Crystals of space group R3c that contain oxygen: lattice parameter a, density and band gap

For 17 crystals of space group R3c that contain oxygen, the lattice parameter a, density and band gap were calculated with PBE in SIESTA 5.4.2, and the results are collected in the table.

```
crystal  a (Å)  density (g/cm³)  band gap (eV)
ScAlO3    5.12              4.0          4.671
TiAlO3    5.02              4.2          0.000
TiMnO3    5.22              4.6          0.885
TiFeO3    5.12              4.8          0.000
TiZnO3    5.15              5.0          2.949
ZnSiO3    4.92              5.4          3.541
MnSnO3    5.47              5.9          0.000
ZnGeO3    5.13              6.1          1.138
CrSnO3    5.47              6.3          0.000
NaTaO3    5.55              6.8          2.708
MgHfO3    5.33              7.1          5.018
LaBiO3    6.27              7.4          2.908
HfMnO3    5.43              7.6          1.958
HfZnO3    5.34              8.2          3.535
LuGaO3    5.42              8.2          2.942
BiFeO3    5.60              8.3          0.000
MnPbO3    5.51              8.8          0.000
```

- The lattice parameter a ranges from 4.92 Å for ZnSiO3 to 6.27 Å for LaBiO3.
- The density generally follows the lattice parameter a. A larger lattice parameter a usually comes with a higher density, though not in every case.
- NaTaO3 and HfZnO3 go against this tendency. The lattice parameter a of NaTaO3 is larger (5.55 Å against 5.34 Å), while its density is lower: 6.8 g/cm³ against 8.2 g/cm³.
- A similar lattice parameter a does not guarantee a similar density. MnSnO3 (5.47 Å) and MnPbO3 (5.51 Å) are close in lattice parameter a, yet their density is 5.9 g/cm³ and 8.8 g/cm³.

As is usual for PBE, the calculated band gaps are likely somewhat smaller than measured ones.